What follows are calculated effective hole mass and effective electron mass for 9 crystals of three elements. I did the calculations in Quantum ESPRESSO 7.5 at the WC level. I should mention that the geometries were relaxed beforehand with PBE. Unlike the other columns, the mean atomic mass needs no calculation. The formula determines it.

\begin{tabular}{lrrrr}
\hline
crystal & structure & hole mass (mₑ) & mean atomic mass (u) & electron mass (mₑ) \\
\hline
AlTlH4 & C2/c & 0.47 & 39.2 & 0.51 \\
MgSiAs2 & Pna2\_1 & 0.26 & 50.6 & 0.37 \\
CrInO3 & R3c & 3.09 & 43.0 & 0.37 \\
Al4As3P & Amm2 & 0.24 & 45.5 & 0.30 \\
YInN2 & P4/nmm & 0.71 & 57.9 & 0.27 \\
MgZnO2 & P3m1 & 0.80 & 30.4 & 0.24 \\
Hf3TiS8 & P-4m2 & 0.28 & 70.0 & 0.18 \\
Pb3SeS2 & I4/mmm & 0.13 & 127.4 & 0.13 \\
MgCd3Se4 & P-43m & 0.22 & 84.7 & 0.08 \\
\hline
\end{tabular}

Of all the crystals here, CrInO3 has the largest effective hole mass, 3.09 mₑ, and Pb3SeS2 the smallest effective hole mass, 0.13 mₑ. Where the effective hole mass is larger, the mean atomic mass is mostly lower. An exception I noticed is YInN2: its effective hole mass of 0.71 mₑ is above the 0.24 mₑ of Al4As3P, but its mean atomic mass, 57.9 u, is higher than the 45.5 u I get for Al4As3P.